We calculated the elastic constant C12, mean nearest-neighbour distance and maximum zone-centre phonon frequency without LO shift of 9 crystals of space group P4/nmm with LDA, using SIESTA, and collect the results in the table below. The column for the mean atomic mass contains values derived from the chemical formulae, not from the calculations.

| crystal | C12 (GPa) | mean nearest-neighbour distance (Å) | max. phonon at Γ, no LO shift (cm⁻¹) | mean atomic mass (u) |
|---|---|---|---|---|
| NaLiSe | 20 | 2.690 | 395.6 | 36.3 |
| LiInO2 | 65 | 1.966 | 723.6 | 38.4 |
| NaCuS | 33 | 2.525 | 284.8 | 39.5 |
| KNaSe | 18 | 3.021 | 201.1 | 47.0 |
| NaCuSe | 22 | 2.635 | 203.8 | 55.2 |
| WO3 | 216 | 1.830 | 1069.9 | 58.0 |
| SnO | 86 | 2.231 | 471.0 | 67.4 |
| CsLiSe | 11 | 2.911 | 372.4 | 72.9 |
| PbO | 75 | 2.324 | 425.8 | 111.6 |

In general, the elastic constant C12 decreases as the mean nearest-neighbour distance increases, so that a larger mean nearest-neighbour distance mostly goes with a lower elastic constant C12. Comparing KNaSe and CsLiSe shows a deviation from this behaviour, since KNaSe combines a larger mean nearest-neighbour distance (3.021 Å against 2.911 Å) with an elastic constant C12 that is higher (18 GPa against 11 GPa). The mean elastic constant C12 is 110 GPa among the 4 crystals that contain oxygen and 21 GPa among the remaining ones. Among the crystals considered, WO3 has the highest elastic constant C12 (216 GPa), whereas CsLiSe has the lowest elastic constant C12 (11 GPa).